Below are the change in volume per atom and maximum gap near the Fermi level of 9 fluorine-doped crystals. They were calculated, not measured. The method was r2SCAN, and the program was the unnamed code.

```
crystal    crystal structure                     defect  change in volume (%)  max. gap near the Fermi level (eV)
MgZnGe2O6                 R3  F-doped, cell of 40 atoms                 2.409                                3.44
BN                  wurtzite  F-doped, cell of 72 atoms                 1.424                                3.24
SiGeO4                  Cmmm  F-doped, cell of 24 atoms                 3.892                                2.98
ZnO                 wurtzite  F-doped, cell of 36 atoms                 1.696                                1.14
Ca2PtO4                 Pbam  F-doped, cell of 28 atoms                 1.498                                0.74
MnIn2O4               spinel  F-doped, cell of 28 atoms                 1.998                                0.71
MnHO2                 P2_1/c  F-doped, cell of 32 atoms                 1.781                                0.68
InCu7O4                 C2/m  F-doped, cell of 36 atoms                −5.591                                0.43
SrRu2O6                P-31m  F-doped, cell of 27 atoms                 2.093                                0.24
```

Sorted by change in volume per atom, the table starts with F-doped InCu7O4 at −5.591 %. It ends with F-doped SiGeO4 at 3.892 %. In this table, the change in volume per atom does not follow the maximum gap near the Fermi level in any clear way.